Calculated effective electron mass, effective hole mass and minimum direct gap of crystals of three elements

This table contains 12 crystals of three elements. Their effective electron mass, effective hole mass and minimum direct gap were computed in CP2K 2026.2 with optB88-vdW. The crystal structures had been relaxed with r2SCAN before these calculations were made. Unlike the other columns, the mean atomic mass follows directly from the formula.

```
crystal   structure  electron mass (mₑ)  mean atomic mass (u)  hole mass (mₑ)  minimum direct gap (eV)
GeC3O8           C2               0.889                  19.7             2.1                     4.45
HfSnO4      P-42_1m               0.412                  60.2             1.8                     2.77
HfSn3O8        Cmmm               0.273                  55.2             1.7                     1.96
SnSiO4      P-42_1m               0.292                  35.1             1.6                     2.25
GeSnO4      P-42_1m               0.195                  42.6             1.5                     1.18
CdSnO2       P2_1/m               0.441                  65.8             0.9                     1.15
ZrSiC2       P6_3mc               0.495                  35.8             0.7                     0.92
AlGa4N5         R3m               0.188                  37.6             0.5                     2.05
AlGa4P5         R3m               0.326                  46.1             0.2                     1.71
Ga2InP3        P3m1               0.077                  57.9             0.2                     0.81
ZnCd4Te5        R3m               0.060                 115.3             0.1                     0.64
AlGa4As5        R3m               0.035                  68.0             0.1                     0.54
```

For GeC3O8 an effective electron mass of 0.889 mₑ was obtained, the largest in the set, and for AlGa4As5 one of 0.035 mₑ, the smallest. Where the effective hole mass is larger, the effective electron mass is mostly larger too. This tendency is not followed by HfSn3O8 and ZrSiC2. Although HfSn3O8 has the larger effective hole mass (1.7 mₑ, compared with 0.7 mₑ for ZrSiC2), its effective electron mass of 0.273 mₑ is smaller than the 0.495 mₑ of ZrSiC2. A further exception is found for GeSnO4 and AlGa4P5: the effective hole mass of GeSnO4 is larger (1.5 mₑ against 0.2 mₑ), yet its effective electron mass is smaller (0.195 mₑ against 0.326 mₑ). No monotonic trend of the effective electron mass is found down the group in the series AlGa4N5 0.188 mₑ, AlGa4P5 0.326 mₑ, AlGa4As5 0.035 mₑ. The 4 crystals that contain gallium have a mean effective electron mass of 0.157 mₑ. For the others, the mean is 0.382 mₑ.